### Minimum optical phonon frequency, effective hole mass and maximum zone-centre phonon frequency without LO shift across crystals that contain zinc

The table lists the minimum optical phonon frequency, effective hole mass and maximum zone-centre phonon frequency without LO shift of 11 crystals that contain zinc, calculated with WC in SIESTA.

```
crystal      structure  min. optical phonon at Γ (cm⁻¹)  hole mass (mₑ)  max. phonon at Γ, no LO shift (cm⁻¹)
Zn2AsI             R3m                            42.48           0.116                                 266.5
ZnHgS2          P6_3mc                            19.63           0.197                                 339.9
ZnTe            P6_422                            34.36           0.257                                 217.4
ZnAlPSe            R3m                            73.99           0.295                                 445.4
MgZnTeSe          Pmm2                            49.91           0.314                                 280.9
MgZnSe2         Pmn2_1                            48.74           0.372                                 300.6
ZnPbTeSe          P3m1                            19.31           0.451                                 204.8
ZnO           wurtzite                            54.18           0.457                                 546.9
Zn3Be2Se2S3        R3m                            47.42           0.461                                 581.3
ZnGeO2          Pmc2_1                            55.40           0.952                                 651.7
TiZn2PbO6           R3                           115.34           2.048                                 660.4
```

As a rule, a larger effective hole mass goes with a higher maximum zone-centre phonon frequency without LO shift in this table. ZnPbTeSe runs against this: its effective hole mass is larger than that of ZnHgS2 (0.451 mₑ against 0.197 mₑ), but its maximum zone-centre phonon frequency without LO shift is lower (204.8 cm⁻¹ against 339.9 cm⁻¹). The 3 crystals that contain oxygen have a mean effective hole mass of 1.152 mₑ, the others one of 0.308 mₑ.